## Crystals that contain germanium, density and mean nearest-neighbour distance from calculation

The table lists the density and mean nearest-neighbour distance of 10 crystals that contain germanium, calculated with PBEsol in VASP.

```
crystal,density (g/cm³),mean nearest-neighbour distance (Å)
Hg2GeSnP4 (I-4),6.3,2.416
Ge2Sb2Te5 (P-1),6.3,2.875
GeSnSe4 (P2_1/c),5.4,2.566
YInMoGeS8 (I-4m2),3.6,2.292
Zr2SiGeS2 (P-4m2),5.7,2.612
GeC (R-3m),5.7,1.778
PtIrSiGe (Pmn2_1),13.4,2.437
Si4GeSn3 (Cm),4.4,2.490
Hf3Ge2 (P4/mbm),12.3,2.685
SrCaGe (Pnma),3.7,3.095
```

No clear relation between density and mean nearest-neighbour distance is apparent in this set. Among the listed crystals, density is highest for PtIrSiGe (13.4 g/cm³) and lowest for YInMoGeS8 (3.6 g/cm³). Whether each of these crystals can be made is not addressed by calculations of this kind, and some exist only in computation.